Calculations with PBEsol in Quantum ESPRESSO gave the Grüneisen parameter, Poisson's ratio and Young's modulus shown here. The set covers 10 crystals that contain zinc.

```
crystal            Grüneisen parameter at 300 K  Poisson's ratio  Young's modulus (GPa)
Li4Zn4PN3 (P-43m)                          1.85            0.252                 154.78
ZnHg3Te4 (P-43m)                           0.68            0.345                  41.33
ZrZnAg2 (Heusler)                          2.17            0.401                  74.90
Zn3HgTe4 (P-43m)                           0.82            0.316                  54.27
ZnBeCdTe3 (P3m1)                           0.66            0.308                  56.82
SrCaZnN2 (Cmcm)                            1.32            0.279                 104.64
Zn2SeO (P-4m2)                             0.75            0.359                  79.75
ZnAlRh2 (P4/mmm)                           1.97            0.285                 268.70
Zn2TeSe (P-4m2)                            0.85            0.303                  67.59
CaZnC2O6 (R-3)                             1.05            0.328                 106.60
```

Top of the range in Young's modulus: ZnAlRh2, 268.70 GPa. Bottom: ZnHg3Te4, 41.33 GPa. In most cases, where the Grüneisen parameter is larger, the Young's modulus is higher. Not all pairs follow the trend. ZrZnAg2 has a larger Grüneisen parameter than CaZnC2O6 (2.17 vs. 1.05). Its Young's modulus is lower, though: 74.90 GPa vs. 106.60 GPa. Zn2TeSe and Zn2SeO are another exception. Zn2TeSe has the larger Grüneisen parameter, 0.85 against 0.75. Yet its Young's modulus is lower, 67.59 GPa against 79.75 GPa. Split the table by whether the crystals contain tellurium. The 4 that do have a mean Young's modulus of 55.00 GPa. The others have 131.56 GPa.